## Calculated minimum optical phonon frequency and minimum direct gap of crystals of three elements

Below are 15 crystals of three elements with their minimum optical phonon frequency and minimum direct gap. All values come from PW91 calculations run in SIESTA 5.4.2.

| crystal | structure | min. optical phonon at Γ (cm⁻¹) | minimum direct gap (eV) |
|---|---|---|---|
| LiBiO2 | I4_1/amd | -161 | 0.6 |
| Na3CuBr4 | P-43m | -35 | 1.9 |
| KBaI3 | P4/mbm | -37 | 3.5 |
| Al3P2N | I-4m2 | 127 | 0.8 |
| YGaN2 | R-3m | 88 | 1.6 |
| AlInO3 | P6_3/mmc | 94 | 2.3 |
| ZrHfO4 | P-4m2 | 80 | 4.2 |
| AlInO3 | R-3c | -115 | 1.9 |
| GaInO3 | P6_3/mmc | 87 | 1.3 |
| LiRhO2 | R-3m | 151 | 1.4 |
| BaSb2O6 | P-31m | 89 | 2.7 |
| CsClO4 | F-43m | 66 | 5.2 |
| YAlN2 | R-3m | 164 | 2.2 |
| LuTaO4 | P2_1 | 107 | 3.2 |
| InCuO2 | R-3m | 116 | 0.5 |

The highest minimum optical phonon frequency in the table belongs to YAlN2 (164 cm⁻¹), the lowest to LiBiO2 (-161 cm⁻¹). We see no clear link between the minimum optical phonon frequency and the minimum direct gap among these crystals. Averaged over the 3 crystals that contain nitrogen, the minimum optical phonon frequency is 126 cm⁻¹. For the rest it is 37 cm⁻¹.

Negative values here are imaginary frequencies rather than real ones, and they indicate that the structure is unstable in this form.